## On the minimum optical phonon frequency and volume per atom of crystals that contain lead

We consider here 12 crystals that contain lead, whose minimum optical phonon frequency and volume per atom were computed with PBE in the unnamed code and are listed in the table that follows. The column giving the mean atomic mass is derived from the formula, not from the calculations.

```
crystal              mean atomic mass (u)  min. optical phonon at Γ (cm⁻¹)  volume per atom (Å³)
ZnPbTe2 (R3m)                      131.94                             22.0                  37.9
La3Pb (Cu3Au type)                 155.98                             72.3                  33.0
SnPb2Te2Se (P-3m1)                 144.55                             12.7                  32.7
CdPbTe2 (R-3m)                     143.70                             34.8                  31.9
SnPb (I-4m2)                       162.95                             25.5                  31.0
Na2Au2GePb (Cm)                    119.96                             38.8                  23.7
Mg2PbSe2S (P-3m1)                   74.30                             62.5                  22.8
MgPbS2 (I4/mcm)                     73.91                            -55.0                  22.3
Ti2Pb2P3Cl3 (P-6m2)                 70.94                            -75.8                  21.3
BePbS2 (I4/mcm)                     70.08                            -54.6                  19.6
ZrHfPb2O6 (Fm-3m)                   78.01                           -167.1                  14.6
Al2SnPbO6 (P4/mmm)                  47.59                           -191.4                  10.8
```

On the whole, crystals with a higher mean atomic mass also have a larger volume per atom, though the tendency is not without exceptions. Compare SnPb with ZnPbTe2: the mean atomic mass is higher for SnPb (162.95 u, against 131.94 u), whereas the volume per atom is smaller (31.0 Å³, against 37.9 Å³).

Likewise, ZrHfPb2O6 has a higher mean atomic mass than MgPbS2 (78.01 u and 73.91 u respectively), but the volume per atom of ZrHfPb2O6, at 14.6 Å³, is smaller than that of MgPbS2, at 22.3 Å³. The extremes of volume per atom are found in ZnPbTe2 (37.9 Å³) and Al2SnPbO6 (10.8 Å³). Volumes obtained with PBE tend to exceed measured ones by a small margin, so the densities come out a little low. Where a phonon frequency in the table is negative, it stands for an imaginary frequency. Such a frequency means that the crystal is not stable in the structure considered.